Below are 8 films with (111) faces. For each, the table gives net spin moment per atom and density of states near the Fermi level as calculated with LDA (VWN) in FLEUR. Before these calculations, all structures had been relaxed with PBEsol.

| crystal | crystal structure | film | net moment per atom (μB) | DOS within 0.2 eV of the Fermi level (states/eV per atom) |
|---|---|---|---|---|
| TiAg3(111) | Cu3Au type | 7.1 Å | 0.42 | 1.4 |
| Fe3W(111) | Cu3Au type | 6.2 Å | 0.63 | 1.3 |
| FePd3(111) | Cu3Au type | 8.8 Å | 1.05 | 0.9 |
| Co(111) | fcc | 22.0 Å | 1.59 | 1.1 |
| Fe7Ru2(111) | – | 7 Å, Ru at the surface | 1.76 | 1.5 |
| FeCo3(111) | Cu3Au type | 8.0 Å | 1.84 | 1.1 |
| Fe3Pt(111) | Cu3Au type | 4.2 Å | 2.17 | 1.4 |
| Fe(111) | – | 7 Å, Fe at the surface | 2.22 | 1.4 |

The density of states near the Fermi level does not follow the net spin moment per atom in any clear way in these data. Fe(111) has the largest net spin moment per atom in the table, 2.22 μB. TiAg3(111) has the smallest net spin moment per atom, 0.42 μB.